# Mean nearest-neighbour distance and density of crystals that contain carbon

For 16 crystals that contain carbon, the mean nearest-neighbour distance and density listed here come from calculations with PBE, carried out in VASP. The mean atomic mass listed in the table is not a result of the calculations. It follows directly from the chemical formula.

| crystal | mean atomic mass (u) | mean nearest-neighbour distance (Å) | density (g/cm³) |
|---|---|---|---|
| LiC (Immm) | 9.48 | 1.7272 | 1.34 |
| LiCdC12 (P6/mmm) | 18.82 | 1.7051 | 2.27 |
| MgGeC2N4 (C2/m) | 22.12 | 1.5019 | 2.96 |
| TiC (P3m1) | 29.94 | 2.0501 | 4.38 |
| HfSi6C7 (R3m) | 30.79 | 1.9169 | 4.55 |
| HfTi2Si3C6 (P31m) | 35.88 | 1.9356 | 4.86 |
| Zr3Hf3Al6C10 (P3m1) | 49.60 | 2.1438 | 6.79 |
| Nb4V2C3 (P-3m1) | 56.62 | 2.1318 | 7.16 |
| Al2Mo4CO (P-3m1) | 58.22 | 2.3374 | 7.34 |
| GeSn4C3 (Amm2) | 72.94 | 2.2781 | 6.20 |
| Cd3Sn3B2C2 (P-6m2) | 73.90 | 2.3397 | 6.68 |
| NbWSiC (R3m) | 79.21 | 2.2780 | 9.57 |
| NbW2CN2 (P3m1) | 83.44 | 2.1892 | 13.00 |
| Pd4C (Pm-3m) | 87.54 | 2.2326 | 10.37 |
| Co2W2CS (Pmn2_1) | 88.27 | 2.0312 | 12.67 |
| Hf2Ta3WC6 (Cm) | 96.31 | 2.2321 | 13.95 |

At one end of the range stands Hf2Ta3WC6, whose density of 13.95 g/cm³ is the highest here. At the other end is LiC, with 1.34 g/cm³. In most cases, the crystals with the higher density are also the ones with the higher mean atomic mass.

The comparison between Zr3Hf3Al6C10 and GeSn4C3 breaks the pattern. The density is 6.79 g/cm³ for Zr3Hf3Al6C10 and 6.20 g/cm³ for GeSn4C3, but the mean atomic mass of Zr3Hf3Al6C10, 49.60 u, is lower than the 72.94 u found for GeSn4C3. Why is GeSn4C3 less dense than Zr3Hf3Al6C10 when its atoms are heavier? Because they are packed less tightly, at 19.5 Å³ per atom against 12.1 Å³, and the extra space outweighs the extra mass. The same kind of departure appears for Nb4V2C3 and Cd3Sn3B2C2. Here Nb4V2C3 is the crystal with the higher density, at 7.16 g/cm³ rather than 6.68 g/cm³, but its mean atomic mass, 56.62 u, is lower than the 73.90 u of Cd3Sn3B2C2. At first sight it seems odd that Cd3Sn3B2C2 is the less dense of the two, since its atoms are heavier than those of Nb4V2C3. The explanation lies in space: each atom of Cd3Sn3B2C2 takes up 18.4 Å³ on average, against 13.1 Å³ for Nb4V2C3, and that more than offsets the extra mass. A mean density of 12.30 g/cm³ for the 4 crystals that contain tungsten stands against 5.41 g/cm³ for all the others.

It is typical for PBE to give slightly larger volumes than measured, and the densities are correspondingly a little too low.